# Calculated Debye temperature and bulk modulus of crystals that contain tantalum

We calculated the Debye temperature and bulk modulus of 17 crystals that contain tantalum with PET-OMAD-S as implemented in UPET, and the values are collected in the table.

| crystal | elastic Debye temperature (K) | bulk modulus (GPa) |
|---|---|---|
| TaNbSbPS2 (Cm) | 334 | 90 |
| ZrTa2 (Fmmm) | 164 | 135 |
| TaNb5As6 (P-6m2) | 406 | 155 |
| TiTaNb2C2 (P3m1) | 398 | 184 |
| TaNbP2 (P4/mmm) | 337 | 189 |
| Ta3Si5C8 (P-4) | 511 | 200 |
| Ti2TaB6 (R-3m) | 905 | 242 |
| TaNb2WO8 (Cmm2) | 521 | 250 |
| HfTi2TaN4 (P3m1) | 571 | 263 |
| HfTaWC3 (Imm2) | 460 | 295 |
| HfTa6C7 (Immm) | 493 | 296 |
| Ta2NbC3 (I4/mmm) | 524 | 298 |
| TaNb2V3N6 (Amm2) | 709 | 309 |
| Ta2NbW2C5 (C2/m) | 470 | 314 |
| TaVC2 (P-6m2) | 573 | 316 |
| Ta3Mo3C4N2 (P2) | 621 | 319 |
| Ta3Mo3CN5 (P2) | 594 | 331 |

In most cases, a higher Debye temperature was accompanied by a higher bulk modulus. An exception was Ti2TaB6, whose Debye temperature of 905 K exceeded the 470 K of Ta2NbW2C5, while its bulk modulus of 242 GPa was lower than the 314 GPa of Ta2NbW2C5. The bulk modulus was highest for Ta3Mo3CN5 (331 GPa) and lowest for TaNbSbPS2 (90 GPa).